### Computed band gap and effective electron mass for crystals that contain iodine

The band gap and effective electron mass in this table came from PBE calculations run in CP2K 2026.2, one for each of the 6 crystals that contain iodine. We did not relax the structures in these runs. That had been done beforehand with PBE+D3(BJ).

| crystal | structure | band gap (eV) | electron mass (mₑ) |
|---|---|---|---|
| BaZrI2O2 | P4mm | 1.06 | 0.7 |
| SrZrI2O2 | P4mm | 1.18 | 0.7 |
| CaZrI2O2 | P4mm | 1.06 | 0.8 |
| NbIBrO | C2 | 0.72 | 0.8 |
| ZrPbI2O2 | P4mm | 1.03 | 0.8 |
| NiIBr | R3m | 0.47 | 1.9 |

As a tendency rather than a strict rule, the crystals with the larger band gaps had the smaller effective electron masses.

We should keep in mind that calculations of this kind do not settle whether all of these crystals can be made. Some are known only on paper.